The table below lists the surface energy and band gap of 11 films that contain caesium. All values were calculated with PBEsol using Quantum ESPRESSO 7.5.

```
crystal,crystal structure,film,surface energy (J/m²),band gap (eV)
Cs2SnI6(111),Fm-3m,6.7 Å,0.1,0.56
Cs2GeCl6(111),Fm-3m,11.8 Å,0.1,2.31
CsBiF6(11-20),R-3,4.0 Å,0.1,3.39
CsKF2(110),P4/mmm,5.7 Å,0.1,4.42
Cs2WCl6(110),Fm-3m,7.2 Å,0.1,0.00
CsCrCl3(010),C2/m,14.2 Å,0.2,0.00
Cs2PtH6(110),Fm-3m,6.3 Å,0.2,3.90
CsHF2(100),I4/mcm,9.2 Å,0.2,6.35
CsCl(110),CsCl type,17.2 Å,0.2,4.54
CsRbSe(100),P4/nmm,5.7 Å,0.2,1.62
CsC8(10-10),P6/mmm,4.3 Å,2.1,0.00
```

Of the crystals listed, 3 contain fluorine. Their mean band gap is 4.72 eV, against 1.62 eV for the others. The band gap and the surface energy do not appear to be related in any clear way for the crystals listed here.